We begin with a table of 9 crystals that contain sulfur and their maximum atomic spin moments. The values come from calculations with PBEsol, carried out in GPAW with local orbitals. The mean atomic mass follows from the formula alone, so it is not among the calculated results.

\begin{tabular}{lrrr}
\hline
crystal & structure & mean atomic mass (u) & max. spin moment of an atom (μB) \\
\hline
Sr2CdMoS6 & I4/m & 58 & 0.5 \\
CoS2 & Pa-3 & 41 & 0.7 \\
MnS2 & Pa-3 & 40 & 1.1 \\
CoCu2SnS4 & Fmm2 & 54 & 1.9 \\
Mn2S3 & R-3c & 41 & 2.1 \\
TaFeS2O2 & P2/m & 55 & 2.4 \\
FeCu6GeS8 & F-43m & 48 & 2.5 \\
MnPdS2 & Pmm2 & 56 & 3.5 \\
Mn2SeS & P-6m2 & 55 & 3.6 \\
\hline
\end{tabular}

No clear connection between the mean atomic mass and the maximum atomic spin moment can be seen among the crystals listed. The 4 crystals that contain manganese have a mean maximum atomic spin moment of 2.6 μB, while the others average 1.6 μB. The maximum atomic spin moment of Mn2SeS, 3.6 μB, is the largest in the table, while that of Sr2CdMoS6, 0.5 μB, is the smallest.